# Computed values for crystals that contain indium: shortest interatomic distances

The table covers 9 crystals that contain indium. Its columns give the shortest interatomic distances, as calculated with PBEsol in the unnamed code. The mean atomic mass is not a calculated result. It follows from the chemical formula.

```
crystal       structure  shortest distance (Å)  mean atomic mass (u)
In2Pt             Fm-3m                   2.76                 141.6
La3In        Cu3Au type                   3.51                 132.9
AgInTe2    chalcopyrite                   2.75                 119.5
InSb        zinc blende                   2.82                 118.3
In2Ag            I4/mcm                   2.79                 112.5
InAs        zinc blende                   2.64                  94.9
In2S3          corundum                   2.56                  65.2
InN         zinc blende                   2.16                  64.4
Zn3InGaO6           R3m                   1.90                  43.3
```

- The shortest interatomic distance of La3In is 3.51 Å. This is the largest value in the table. The shortest interatomic distance of Zn3InGaO6 is the smallest, at 1.90 Å.
- The mean atomic mass and the shortest interatomic distance tend to rise together. A higher mean atomic mass usually goes with a larger shortest interatomic distance.
- In2Pt goes against this tendency when set beside InSb. Its mean atomic mass is higher (141.6 u against 118.3 u). Its shortest interatomic distance is smaller (2.76 Å against 2.82 Å).
- An additional exception involves AgInTe2 and In2Ag. AgInTe2 has a higher mean atomic mass, with 119.5 u against 112.5 u for In2Ag. Its shortest interatomic distance of 2.75 Å is nevertheless smaller than the 2.79 Å of In2Ag.